Fermi velocity and formation energy of crystals with the half-Heusler structure: calculated values

Calculated values of the Fermi velocity and formation energy are reported here for 9 crystals with the half-Heusler structure. All calculations were carried out in GPAW at the WC level.

| crystal | mean Fermi velocity (×10⁵ m/s) | formation energy (eV/atom) |
|---|---|---|
| ZnCuN | 2.4 | 0.48 |
| InNiSn | 9.3 | −0.24 |
| TiCuMo | 1.9 | 1.03 |
| TiAlMo | 2.3 | 0.56 |
| NbNiSi | 3.2 | −0.43 |
| InCuSn | 11.6 | −0.04 |
| VNiSi | 1.4 | −0.36 |
| LiInSn | 11.3 | −0.15 |
| TaNiSi | 3.8 | −0.37 |

The lowest formation energy was calculated for NbNiSi and the highest for TiCuMo, with values of −0.43 eV/atom and 1.03 eV/atom respectively. No clear relation between the Fermi velocity and the formation energy is seen in this table. For the 4 entries that contain nickel, the mean formation energy comes to −0.35 eV/atom. The other entries give a mean of 0.38 eV/atom. When one element is replaced by heavier members of its group, the formation energy varies without a consistent direction: VNiSi −0.36 eV/atom, NbNiSi −0.43 eV/atom, TaNiSi −0.37 eV/atom.